A look at crystals of space group P1 that contain oxygen through their lattice parameter b, bulk modulus and lattice parameter a

What follows is a table of 11 crystals of space group P1 that contain oxygen. For each, the lattice parameter b, bulk modulus and lattice parameter a come from calculations with rigid-ion Morse, carried out in LAMMPS.

```
crystal         b (Å)  bulk modulus (GPa)   a (Å)
Li2TiCoO4        5.92                 130  5.0687
Li2Al2Si3GeO12   6.28                 143  5.3839
Ba4Si3GeO12      5.75                  38  4.6311
Li2Al2SiGe3O12   6.46                 113  5.5656
CaMgGe4O10       5.58                 140  5.2894
MgZn3Si2Ge2O12   6.87                  63  5.3821
TiSiSnO6         5.39                  59  5.1019
Li4Si3GeO10      5.87                  73  4.8818
Ba4SiGe3O12      5.84                  35  4.6628
Li2Sc2SiGe3O12   6.75                  96  5.5837
Mg4SiGe2SnO12    6.46                 125  6.0929
```

Crystals with a larger lattice parameter b tend to have a larger lattice parameter a as well. Compare Li4Si3GeO10 and CaMgGe4O10: the lattice parameter b is larger for Li4Si3GeO10 (5.87 Å, against 5.58 Å), while the lattice parameter a is smaller (4.8818 Å, against 5.2894 Å). On average, the lattice parameter a is 5.5881 Å for the 3 crystals that contain magnesium and 5.1099 Å for the remaining ones. The lattice parameter a ranges from 4.6311 Å for Ba4Si3GeO12 up to 6.0929 Å for Mg4SiGe2SnO12.